## Surface energy, band gap, ionisation energy and electron affinity of films that contain antimony

The table below gives the surface energy, band gap, ionisation energy and electron affinity of 10 films that contain antimony. All values were obtained from LDA calculations carried out in GPAW.

| crystal | crystal structure | film | surface energy (J/m²) | band gap (eV) | ionisation energy (eV) | electron affinity (eV) |
|---|---|---|---|---|---|---|
| BaCa2Sb2(11-20) | P-3m1 | 7.6 Å | 0.710 | 0.78 | 3.97 | 3.188 |
| Al5InSb6(10-10) | P31m | 19.6 Å | 0.639 | 0.81 | 4.96 | 4.143 |
| Bi3SbTe4S2(010) | Cm | 6.3 Å | 0.517 | 0.58 | 5.12 | 4.540 |
| AlSb(110) | zinc blende | 19.5 Å | 0.714 | 0.59 | 5.03 | 4.444 |
| Ga2InSbAs2(11-20) | P3m1 | 8.4 Å | 0.662 | 0.83 | 4.86 | 4.030 |
| ZnSnSb2(110) | I-42d | 4.4 Å | 0.547 | 0.44 | 4.96 | 4.524 |
| InAlSb2(11-20) | R3m | 8.9 Å | 0.587 | 0.74 | 4.95 | 4.216 |
| CaZn2Sb2(11-20) | P-3m1 | 6.6 Å | 0.668 | 0.32 | 4.20 | 3.888 |
| AlInSbP(11-20) | R3m | 4.2 Å | 0.478 | 1.64 | 5.54 | 3.905 |
| AlInSbAs(11-20) | P3m1 | 4.3 Å | 0.476 | 1.53 | 5.51 | 3.983 |

- Broadly speaking, the surface energy and the ionisation energy move in opposite directions: where the former is higher, the latter is usually lower.
- This tendency is not without exceptions. AlSb(110) has a higher surface energy than Ga2InSbAs2(11-20) (0.714 J/m² against 0.662 J/m²), yet its ionisation energy is higher (5.03 eV against 4.86 eV).
- BaCa2Sb2(11-20) and AlSb(110) have almost the same surface energy (0.710 J/m² and 0.714 J/m²) but clearly different values of the ionisation energy (3.97 eV and 5.03 eV).